This section turns to 9 films that contain iodine, whose surface energy and band gap were computed with PBE as implemented in GPAW 26.7.0 and are listed in the table that follows.

| crystal | crystal structure | film | surface energy (J/m²) | band gap (eV) |
|---|---|---|---|---|
| CsTlI2(10-10) | P-3m1 | 4.5 Å | 0.1 | 2.742 |
| Sr2H3I(11-20) | P-3m1 | 6.4 Å | 0.4 | 2.670 |
| KTlI2(110) | P4/mmm | 9.2 Å | 0.1 | 2.343 |
| NaCaLaI6(11-20) | P312 | 4.0 Å | 0.2 | 2.297 |
| BiSI(010) | Pnma | 6.2 Å | 0.3 | 1.592 |
| BiSeI(010) | Pnma | 6.3 Å | 0.3 | 1.451 |
| PdPtSbI(11-20) | P3m1 | 6.3 Å | 0.3 | 0.000 |
| Y3C2I(11-20) | P-3m1 | 5.6 Å | 1.3 | 0.000 |
| ScCu2IN2(100) | I-4m2 | 6.1 Å | 0.6 | 0.000 |

In most cases, a crystal whose band gap is larger than that of another has the lower surface energy of the two, though some pairs depart from this pattern. An exception can be seen in Sr2H3I(11-20) compared with NaCaLaI6(11-20), since Sr2H3I(11-20) has a larger band gap (2.670 eV as opposed to 2.297 eV) but a higher surface energy (0.4 J/m² as opposed to 0.2 J/m²).